For 16 sheets that contain lead I calculated the energy above the bulk and minimum direct gap with rev-vdW-DF2, using VASP, and the following table sets out the results.

```json
[
  {"crystal": "PbPTe3", "form": "2 layers", "energy above the bulk (J/m²)": 0.272, "minimum direct gap (eV)": 0.93},
  {"crystal": "PbBr2", "form": "4 layers", "energy above the bulk (J/m²)": 0.163, "minimum direct gap (eV)": 2.55},
  {"crystal": "GeSnPb2S4", "form": "single layer", "energy above the bulk (J/m²)": 0.631, "minimum direct gap (eV)": 1.25},
  {"crystal": "GePbPBr", "form": "2 layers", "energy above the bulk (J/m²)": 0.340, "minimum direct gap (eV)": 0.97},
  {"crystal": "ZnPbO2", "form": "single layer", "energy above the bulk (J/m²)": 0.254, "minimum direct gap (eV)": 1.54},
  {"crystal": "MgPbO2", "form": "4 layers", "energy above the bulk (J/m²)": 0.201, "minimum direct gap (eV)": 1.91},
  {"crystal": "Pb4TeSe2S", "form": "2 layers", "energy above the bulk (J/m²)": 0.440, "minimum direct gap (eV)": 0.95},
  {"crystal": "HgPbSe2", "form": "single layer", "energy above the bulk (J/m²)": 0.281, "minimum direct gap (eV)": 0.37},
  {"crystal": "PbSe", "form": "2 layers", "energy above the bulk (J/m²)": 0.441, "minimum direct gap (eV)": 1.07},
  {"crystal": "CdPbO2", "form": "4 layers", "energy above the bulk (J/m²)": 0.366, "minimum direct gap (eV)": 1.39},
  {"crystal": "PbC2O4", "form": "single layer", "energy above the bulk (J/m²)": 0.495, "minimum direct gap (eV)": 3.01},
  {"crystal": "PbO", "form": "5 layers", "energy above the bulk (J/m²)": 0.289, "minimum direct gap (eV)": 1.96},
  {"crystal": "SnPbBr4", "form": "single layer", "energy above the bulk (J/m²)": 0.180, "minimum direct gap (eV)": 2.70},
  {"crystal": "BaSn2PbF8", "form": "single layer", "energy above the bulk (J/m²)": 0.347, "minimum direct gap (eV)": 4.31},
  {"crystal": "SnPb3O4", "form": "single layer", "energy above the bulk (J/m²)": 0.335, "minimum direct gap (eV)": 2.33},
  {"crystal": "SiPbSbAs", "form": "single layer", "energy above the bulk (J/m²)": 0.185, "minimum direct gap (eV)": 0.88}
]
```

If there is a connection between energy above the bulk and minimum direct gap in these crystals, the table does not show it clearly. The 4 crystals that contain tin have a mean minimum direct gap of 2.65 eV, the others one of 1.46 eV. At one end of the range in minimum direct gap stands BaSn2PbF8 with 4.31 eV, at the other HgPbSe2 with 0.37 eV.